## Calculated mean nearest-neighbour distance, work function, density of states near the Fermi level and surface energy of films with (010) faces

The table lists the mean nearest-neighbour distance, work function, density of states near the Fermi level and surface energy of 13 films with (010) faces, calculated with LDA in SIESTA.

```
crystal,crystal structure,film,mean nearest-neighbour distance (Å),work function (eV),DOS within 0.2 eV of the Fermi level (states/eV per atom),surface energy (J/m²)
Pd3Ir(010),P2_1/m,7.7 Å,2.60,5.41,1.592,2.63
TiNbMo2(010),Imm2,4.4 Å,2.55,4.16,1.263,2.87
VNi2(010),Immm,7.0 Å,2.42,4.49,1.224,3.69
FeNiPd(010),Imm2,8.8 Å,2.45,4.64,1.057,2.93
Ta2VCN2(010),Amm2,4.5 Å,1.91,4.04,0.788,4.04
ZnNiS4(010),P2_1/c,5.7 Å,2.19,5.18,0.676,0.58
NiPtGe2(010),P2_1/m,5.4 Å,2.34,4.78,0.518,1.80
NiPtSi2(010),Pmc2_1,17.6 Å,2.30,4.79,0.417,2.62
ZrNiSi2(010),Pmn2_1,17.2 Å,2.41,3.14,0.414,2.54
Li2RuSb2(010),Cmcm,14.0 Å,2.71,3.91,0.411,0.25
IrWO4(010),Cmmm,10.0 Å,1.94,4.73,0.387,1.47
Zr3CN2(010),Immm,9.3 Å,2.20,2.63,0.237,1.86
Cu2GeSe3(010),Imm2,5.9 Å,2.34,5.04,0.212,0.56
```

The lowest surface energy in the table belonged to Li2RuSb2(010) (0.25 J/m²), the highest to Ta2VCN2(010) (4.04 J/m²). Crystals with a higher surface energy mostly had a higher density of states near the Fermi level as well. A counterexample was Ta2VCN2(010) compared with Pd3Ir(010). Its surface energy of 4.04 J/m² exceeded the 2.63 J/m² of Pd3Ir(010), but its density of states near the Fermi level of 0.788 states/eV per atom was lower than the 1.592 states/eV per atom of Pd3Ir(010).